Results for films that contain selenium: ionisation energy, electron affinity and band gap

The table lists 7 films that contain selenium with their ionisation energy, electron affinity and band gap. All values were calculated with MS2 in GPAW 26.7.0. Before these calculations, the structures had been relaxed with PBEsol.

\begin{tabular}{lrrrrr}
\hline
crystal & crystal structure & film & ionisation energy (eV) & electron affinity (eV) & band gap (eV) \\
\hline
Ti3Se2O4(001) & – & 7 Å, Se at the surface & 6.353 & 5.5 & 0.87 \\
ZnSe(110) & zinc blende & 17.9 Å & 5.818 & 3.8 & 1.99 \\
GaCuSe2(110) & I-42d & 4.0 Å & 5.622 & 3.5 & 2.07 \\
Cd2TeSe(11-20) & R3m & 11.1 Å & 5.531 & 4.1 & 1.45 \\
CdHgTeSe(11-20) & R3m & 6.7 Å & 5.351 & 4.2 & 1.12 \\
InCuSeS(11-20) & P3m1 & 6.0 Å & 5.065 & 4.4 & 0.68 \\
RbBSe3(010) & P2\_1/c & 12.3 Å & 3.999 & 1.8 & 2.19 \\
\hline
\end{tabular}

Crystals with a larger electron affinity mostly have a smaller band gap. Compare Ti3Se2O4(001) with InCuSeS(11-20). The electron affinity is 5.5 eV for Ti3Se2O4(001) and 4.4 eV for InCuSeS(11-20). The band gap is 0.87 eV for Ti3Se2O4(001) and 0.68 eV for InCuSeS(11-20), so it is larger for the crystal with the larger electron affinity.